For 18 point defects in crystals that contain oxygen, VASP 6.6.1 calculations at the PBEsol level give the substitution energy and distance to the site's neighbours shown below.

\begin{tabular}{lrrrr}
\hline
crystal & crystal structure & defect & substitution energy (eV) & mean distance to neighbours (Å) \\
\hline
ZnCdO2 & P3m1 & Y-doped, cell of 36 atoms & -5.5 & 2.1265 \\
GaCuO2 & P6\_3/mmc & Ti-doped, cell of 32 atoms & -1.9 & 2.0161 \\
Ti2CdSnO6 & R3 & V-doped, cell of 40 atoms & -1.0 & 2.1145 \\
Ba2ZrO4 & I4/mmm & Hf-doped, cell of 35 atoms & -0.5 & 2.0794 \\
Ba2ZrTiO6 & Fm-3m & Sr-doped, cell of 40 atoms & 0.1 & 2.8492 \\
ScMnO3 & P6\_3cm & Zr-doped, cell of 30 atoms & 0.3 & 2.1511 \\
CsOs2O6 & Fd-3m & K-doped, cell of 36 atoms & 0.4 & 3.1043 \\
RhIr3O8 & Cmmm & Bi-doped, cell of 24 atoms & 0.6 & 2.1403 \\
ScGaIn2O6 & R3 & Sn-doped, cell of 40 atoms & 1.0 & 2.0900 \\
Li2Cr3TeO8 & R-3m & W-doped, cell of 28 atoms & 1.2 & 1.9897 \\
SrHfO3 & I4/mcm & F-doped, cell of 30 atoms & 1.7 & 2.1997 \\
Cu4SeO & P-43m & Br-doped, cell of 24 atoms & 1.8 & 2.2671 \\
MgZnO2 & P4/mmm & Cu-doped, −1.5\% biaxial strain in the (001) plane, cell of 32 atoms & 2.0 & 2.1152 \\
BaTiO3 & R3m & V-doped, −3\% biaxial strain in the (0001) plane, cell of 35 atoms & 2.2 & 1.9246 \\
SrTiO3 & cubic perovskite & Mg-doped, cell of 35 atoms & 3.3 & 2.7144 \\
ScAlIn2O6 & P-6m2 & Cl-doped, cell of 30 atoms & 4.4 & 2.2422 \\
MgO2 & Pa-3 & Bi-doped, cell of 48 atoms & 4.9 & 2.3441 \\
MgO & rock salt & Cu-doped, cell of 32 atoms & 5.1 & 2.1281 \\
\hline
\end{tabular}

No clear link between substitution energy and distance to the site's neighbours appears here. The distance to the site's neighbours is largest for K-doped CsOs2O6, at 3.1043 Å, and smallest for V-doped BaTiO3, at 1.9246 Å. The defects are neutral. Their energies are for atoms exchanged with the pure elements.